### The maximum shift of a host atom and outward shift of the neighbours of aluminium vacancies in crystals that contain nitrogen

Here are the maximum shift of a host atom and outward shift of the neighbours I calculated for 14 aluminium vacancies in crystals that contain nitrogen, using PBE as implemented in VASP.

| crystal | crystal structure | defect | max. shift of a host atom (Å) | mean outward shift of neighbours (Å) |
|---|---|---|---|---|
| AlN | – | Al vacancy, sheet, cell of 31 atoms | 0.10 | 0.1 |
| ScAlInN3 | P3m1 | Al vacancy, cell of 23 atoms | 0.18 | 0.1 |
| Sc3AlN4 | I4/mmm | Al vacancy, cell of 31 atoms | 0.20 | 0.2 |
| Al5BN6 | R3 | Al vacancy (site 2 of 3), cell of 47 atoms | 0.23 | 0.1 |
| GaAlN2 | P3m1 | Al vacancy (site 3 of 3), cell of 47 atoms | 0.25 | 0.2 |
| ScAlGa2N4 | P3m1 | Al vacancy, cell of 31 atoms | 0.27 | 0.3 |
| InAlN2 | I-42d | Al vacancy, cell of 31 atoms | 0.28 | 0.3 |
| Al2InN3 | Cm | Al vacancy (site 2 of 4), cell of 35 atoms | 0.31 | 0.3 |
| Al4GaInN6 | P3m1 | Al vacancy (site 3 of 4), cell of 35 atoms | 0.32 | 0.3 |
| AlIn2N3 | Cmc2_1 | Al vacancy, cell of 23 atoms | 0.33 | 0.3 |
| Al5As2PN2 | R3m | Al vacancy (site 5 of 5), cell of 29 atoms | 0.34 | −0.3 |
| Al5GaIn2N8 | P3m1 | Al vacancy (site 4 of 5), cell of 47 atoms | 0.39 | 0.4 |
| YAl3Ga2N6 | Cm | Al vacancy (site 3 of 3), cell of 35 atoms | 0.40 | 0.3 |
| ScAlN2 | R3m | Al vacancy, cell of 27 atoms | 0.47 | 0.4 |

Of all the crystals in the table, the Al vacancy in ScAlN2 has the largest maximum shift of a host atom, at 0.47 Å, while the Al vacancy in AlN has the smallest, at 0.10 Å. The maximum shift of a host atom follows the outward shift of the neighbours fairly well, in the sense that crystals whose outward shift of the neighbours is larger mostly have a larger maximum shift of a host atom too. An example that does not follow the pattern is the Al vacancy in ScAlGa2N4, whose outward shift of the neighbours of 0.3 Å exceeds the −0.3 Å of the Al vacancy in Al5As2PN2, while the maximum shift of a host atom of the Al vacancy in ScAlGa2N4 (0.27 Å) is smaller than that of the Al vacancy in Al5As2PN2 (0.34 Å).